Each of the 8 point defects in crystals that contain titanium in this table has its maximum atomic spin moment and maximum gap near the Fermi level from an r2SCAN+D3(BJ)-ATM calculation run in the unnamed code. These calculations start from structures that had already been relaxed with r2SCAN.

```
crystal,crystal structure,defect,max. spin moment of an atom (μB),max. gap near the Fermi level (eV)
Sr2Ti3O8,C2/m,"Ta-doped, cell of 26 atoms",0.44,3.2
Zr2HfTiO8,P2,"F-doped, cell of 48 atoms",0.21,3.3
Y2Ti2O7,Fd-3m,"Li interstitial, cell of 45 atoms",0.18,2.9
La2Ti2O7,Cmc2_1,"Nb-doped, cell of 44 atoms",0.17,3.0
MgTiO3,–,"Mg-on-Ti antisite, sheet, cell of 30 atoms",0.30,3.2
CaTiGeO5,C2/c,"V-doped, cell of 32 atoms",0.84,1.7
TiO2,P3_121,"F-doped, cell of 27 atoms",0.21,3.8
Sr2ZrTiO6,I4/m,"Zr-on-Sr antisite, cell of 40 atoms",0.52,3.2
```

V-doped CaTiGeO5 has the smallest maximum gap near the Fermi level in the set, 1.7 eV, while that of F-doped TiO2 is the largest, at 3.8 eV. Knowing the maximum gap near the Fermi level of a crystal here says little about its maximum atomic spin moment.